Crystals of space group C2/m: longitudinal speed of sound, density, bulk modulus and shear modulus

We calculated the longitudinal speed of sound, density, bulk modulus and shear modulus for 13 crystals of space group C2/m using MACE-MPA-0 in MACE 0.3.16, and the results are gathered in the table.

```
crystal    longitudinal speed of sound (km/s)  density (g/cm³)  bulk modulus (GPa)  shear modulus (GPa)
Y3Sc2AlN6                                 8.1             5.06              182.13                  114
Zr5VN6                                    7.6             6.93              234.18                  122
TaNbAl6                                   7.3             5.89              160.71                  116
Mo6C5                                     6.9             8.39              259.30                  106
ZrHfN2                                    6.5            10.34              262.94                  130
Ti2Mo5                                    6.3             8.60              240.60                   80
Al4NiCu                                   5.8             4.58              114.39                   31
Ba2Sn3O8                                  4.9             5.78               91.98                   34
CaMgSe2                                   4.3             3.24               41.19                   14
Ta2S5                                     3.5             4.06               31.84                   14
KTl2Bi3S6                                 3.2             6.27               38.87                   20
CuAu3Sn4                                  3.0            10.30               72.73                   17
Sn3Pb4Te7                                 3.0             7.19               37.35                   20
```

As a rough rule in this set, the higher the shear modulus, the higher the longitudinal speed of sound, with some pairs breaking the pattern. ZrHfN2 runs against this trend. Its shear modulus is higher than that of Y3Sc2AlN6 (130 GPa against 114 GPa), yet its longitudinal speed of sound is lower (6.5 km/s against 8.1 km/s). If you separate out the 3 crystals that contain nitrogen, their mean longitudinal speed of sound comes to 7.4 km/s. The remaining crystals have a mean of 4.8 km/s.